### Computed maximum atomic spin moment, band gap on the k-point mesh and formation energy of crystals of space group P2_1/c

Calculations with PBE+U in VASP gave the maximum atomic spin moment, band gap on the k-point mesh and formation energy shown here. The table contains 11 crystals of space group P2_1/c. Gaps under 0.1 eV are given as zero. The mean atomic mass follows directly from the formula of each crystal.

```
crystal     max. spin moment of an atom (μB)  gap on the k-point mesh (eV)  formation energy (eV/atom)  mean atomic mass (u)
Mg2VMnF10                               3.82                           0.7                      -3.342                  24.6
Y2TiCoO6                                2.63                           1.0                      -3.328                  38.1
Ca2NiB2O6                               1.77                           4.1                      -2.867                  23.3
Y2MnNiO6                                3.17                           1.9                      -2.865                  38.7
Sr2GdRuO6                               6.84                           0.5                      -2.843                  53.0
Ca2MnReO6                               4.52                           0.0                      -2.666                  41.7
Ca2NiIrO6                               1.76                           0.3                      -2.135                  42.7
Li3CoAs2O8                              1.96                           1.1                      -1.901                  25.5
Rb2K2Mn2O5                              3.98                           0.1                      -1.720                  39.9
Ni3SeO6                                 1.78                           1.5                      -1.122                  35.1
EuNiGe                                  6.73                           0.0                      -0.545                  94.4
```

Crystals with a larger band gap on the k-point mesh mostly have a lower mean atomic mass. This is a tendency, and exceptions occur. Y2MnNiO6 and Mg2VMnF10 go against this tendency. Y2MnNiO6 has the larger band gap on the k-point mesh of the two (1.9 eV against 0.7 eV). Yet its mean atomic mass is higher (38.7 u against 24.6 u).

Whether all of these crystals can be produced is not settled by these calculations. Some are known only as computed structures.